### Density and effective electron mass of crystals that contain magnesium

The following table holds calculated density and effective electron mass for 9 crystals that contain magnesium. Quantum ESPRESSO 7.5 was used with AM05 for all of them.

| crystal | structure | density (g/cm³) | electron mass (mₑ) |
|---|---|---|---|
| MgS | rock salt | 2.67 | 0.341 |
| Mg2SiO4 | spinel | 3.51 | 0.381 |
| MgO | rock salt | 3.55 | 0.340 |
| MgSe | rock salt | 4.22 | 0.285 |
| Mg2GeO4 | spinel | 4.32 | 0.318 |
| BaMg2Sb2 | P-3m1 | 4.47 | 0.322 |
| MgTe | rock salt | 4.87 | 0.213 |
| MgZn2BeTe4 | P3m1 | 5.00 | 0.138 |
| MgBeCd2Te4 | P3m1 | 5.08 | 0.122 |

The density ranges from 2.67 g/cm³ for MgS to 5.08 g/cm³ for MgBeCd2Te4. Crystals with a higher density mostly have a smaller effective electron mass. Compare BaMg2Sb2 with MgSe. BaMg2Sb2 has a density of 4.47 g/cm³, MgSe one of 4.22 g/cm³. Still, BaMg2Sb2 has a larger effective electron mass, with 0.322 mₑ against 0.285 mₑ. 3 crystals in the table contain tellurium. Their mean density is 4.98 g/cm³. The mean for the others is 3.79 g/cm³. Look at MgO 3.55 g/cm³, MgS 2.67 g/cm³, MgSe 4.22 g/cm³, MgTe 4.87 g/cm³. Going down the group, the density neither rises nor falls throughout.